The table lists effective hole mass, effective electron mass, mean nearest-neighbour distance and minimum direct gap for 7 crystals of space group Cm that contain oxygen. All values were calculated with LDA in CP2K 2026.2.

| crystal | hole mass (mₑ) | electron mass (mₑ) | mean nearest-neighbour distance (Å) | minimum direct gap (eV) |
|---|---|---|---|---|
| ZnSnO2 | 0.4 | 0.2 | 2.0610 | 1.38 |
| MgZn2SnO4 | 1.4 | 0.2 | 1.9935 | 1.65 |
| Mg2GeSnO4 | 1.1 | 0.4 | 1.9725 | 1.77 |
| AlGa2InO6 | 0.8 | 0.2 | 1.8801 | 2.28 |
| MgSnO2 | 0.8 | 0.4 | 2.0433 | 2.39 |
| LaYSc2O6 | 1.7 | 1.3 | 2.0797 | 3.31 |
| Al3GaO6 | 3.9 | 0.4 | 1.8041 | 3.97 |

The minimum direct gap ranges from 1.38 eV for ZnSnO2 to 3.97 eV for Al3GaO6. In general, the larger the minimum direct gap, the larger the effective electron mass. Not every pair fits. For AlGa2InO6 the minimum direct gap is 2.28 eV, for Mg2GeSnO4 it is 1.77 eV, so AlGa2InO6 has the larger minimum direct gap. Its effective electron mass, 0.2 mₑ, is still smaller than that of Mg2GeSnO4, 0.4 mₑ.